The following table presents the band gap and volume per atom of 16 crystals of space group Pnma, as calculated with PBE+D3(BJ) using Quantum ESPRESSO. The mean atomic mass requires no calculation of the crystal, since it is fixed by the chemical formula.

```
crystal  mean atomic mass (u)  band gap (eV)  volume per atom (Å³)
CuSbTe2                110.13            0.2                27.953
Sb2Te3                 125.26            0.3                31.686
CuSbSe2                 85.81            0.4                22.993
CuSbS2                  62.36            0.7                20.041
Sb2S3                   67.94            1.2                23.439
Bi2S3                  102.83            1.2                24.216
BiSeI                  138.28            1.5                31.951
SbSBr                   77.91            1.6                26.126
BiSI                   122.65            1.7                29.843
BiSCl                   92.16            1.8                25.265
BiSBr                  106.98            1.9                26.816
BiIO                   117.29            2.0                25.195
BiClO                   86.81            3.1                19.352
BaCl2                   69.41            5.1                28.954
AlHO2                   15.00            5.9                 7.408
H3OF                     7.60            6.9                 8.250
```

Of all the entries, BiSeI shows the largest volume per atom (31.951 Å³), while AlHO2 shows the smallest volume per atom (7.408 Å³). Crystals with a higher mean atomic mass generally have a larger volume per atom as well, although the relation is not strict.

Bi2S3 and BaCl2 do not follow the tendency. The mean atomic mass is 102.83 u for Bi2S3 and 69.41 u for BaCl2, so higher for Bi2S3, while the volume per atom of Bi2S3 (24.216 Å³) is smaller than that of BaCl2 (28.954 Å³). Another exception concerns BiClO, whose mean atomic mass of 86.81 u is higher than the 67.94 u of Sb2S3, while its volume per atom of 19.352 Å³ is nonetheless smaller than the 23.439 Å³ of Sb2S3. Among the crystals in the table, 4 contain oxygen. Their mean volume per atom is 15.051 Å³, compared with 26.607 Å³ for the remainder.